# Results for crystals of space group Cc that contain phosphorus: shear modulus and lattice parameter b

Using the unnamed code with PBEsol, we computed shear modulus and lattice parameter b for 7 crystals of space group Cc that contain phosphorus. The values follow.

```
crystal,shear modulus (GPa),b (Å)
In3AsP2,30,12.62
GaIn2AsP2,35,12.31
Ga2InAsP2,42,12.01
Al3AsP2,44,11.75
CdPbAsP,22,8.59
CdSnAsP,27,8.48
ZnSnAsP,37,8.11
```

Of all entries, Al3AsP2 has the highest shear modulus, at 44 GPa, and CdPbAsP the lowest, at 22 GPa. Sorting by the lattice parameter b gives no clear trend in the shear modulus.